### On the distance to the site's neighbours and change in volume per atom of point defects in crystals that contain tin

The table lists the distance to the site's neighbours and change in volume per atom of 6 point defects in crystals that contain tin, calculated with PET-OMAD-S in UPET 0.3.1.

```
crystal   crystal structure                                           defect  mean distance to neighbours (Å)  change in volume (%)
GeSn            zinc blende                                          6.25% P                             2.62                -0.299
MgSnAs2                 R3m                        C-doped, cell of 28 atoms                             2.09                -4.295
Au5Sn                   R32                       Al-doped, cell of 24 atoms                             2.85                -1.620
MgSnAsP          I2_12_12_1                       In-doped, cell of 32 atoms                             2.58                 0.042
Si3Ge4Sn               Amm2  25% Bi, −2.4% biaxial strain in the (010) plane                             2.74                 9.384
CuAu5Sn6              P-3m1                                           20% Pd                             2.76                -2.537
```

The change in volume per atom ranges from -4.295 % for C-doped MgSnAs2 to 9.384 % for Si3Ge4Sn with 25% Bi. No tendency connects the change in volume per atom with the distance to the site's neighbours among these crystals.